For 8 crystals of space group P3m1 that contain nitrogen, the table reports the volume per atom and density as calculated with optB88-vdW in SIESTA 5.4.2. The formula of each crystal fixes its mean atomic mass, so this column is not a calculated result.

| crystal | volume per atom (Å³) | density (g/cm³) | mean atomic mass (u) |
|---|---|---|---|
| AlBPN | 11.8 | 2.906 | 21 |
| Ti2SiCN2 | 9.4 | 4.831 | 27 |
| InB5SbN5 | 9.4 | 5.303 | 30 |
| GaBPN | 12.2 | 4.259 | 31 |
| V4CN3 | 11.0 | 4.859 | 32 |
| Al5InSbN5 | 14.3 | 4.259 | 37 |
| InBPN | 14.4 | 4.912 | 43 |
| In3P2N | 23.2 | 5.010 | 70 |

The volume per atom climbs steadily along AlBPN 11.8 Å³, GaBPN 12.2 Å³, InBPN 14.4 Å³, where a single element descends its group. As a rule, the mean atomic mass is higher where the volume per atom is larger, with some exceptions. AlBPN runs against this trend. Its volume per atom is larger than that of InB5SbN5 (11.8 Å³ against 9.4 Å³), yet its mean atomic mass is lower (21 u against 30 u).